Longitudinal speed of sound, volume per atom and Young's modulus for a set of crystals that contain tellurium

The table lists the longitudinal speed of sound, volume per atom and Young's modulus of 14 crystals that contain tellurium, calculated with bond-order in LAMMPS 22 Jul 2025.

| crystal | longitudinal speed of sound (km/s) | volume per atom (Å³) | Young's modulus (GPa) |
|---|---|---|---|
| Cd2TeSe (P3m1) | 3.394 | 30.67 | 47 |
| ZnCd4Te5 (R3m) | 3.275 | 32.67 | 45 |
| ZnCdTe2 (I-42d) | 3.499 | 30.52 | 53 |
| ZnCd4Te5 (Imm2) | 3.299 | 32.61 | 47 |
| Cd2TeSe (Pmn2_1) | 3.404 | 30.58 | 48 |
| ZnCdTe2 (R3m) | 3.468 | 30.67 | 50 |
| Zn3CdTe4 (P-43m) | 3.562 | 29.00 | 53 |
| ZnCd7Te8 (P3m1) | 3.214 | 33.17 | 44 |
| ZnTe (zinc blende) | 3.842 | 27.39 | 56 |
| Cd5Te4Se (R3m) | 3.247 | 32.66 | 44 |
| Zn5CdTe6 (P31m) | 3.727 | 28.41 | 57 |
| CdTe (P3_121) | 2.844 | 30.47 | 36 |
| Zn4CdTe5 (R3m) | 3.590 | 28.58 | 51 |
| ZnCdTe2 (P3m1) | 3.478 | 30.71 | 50 |

The largest volume per atom is found for ZnCd7Te8, the smallest volume per atom for ZnTe. The data show a general trend of longitudinal speed of sound falling with increasing volume per atom. For ZnCdTe2 (P3m1) and CdTe the trend does not hold: ZnCdTe2 (P3m1) has the larger volume per atom (30.71 Å³, 30.47 Å³ for CdTe), and its longitudinal speed of sound of 3.478 km/s is higher than the 2.844 km/s of CdTe.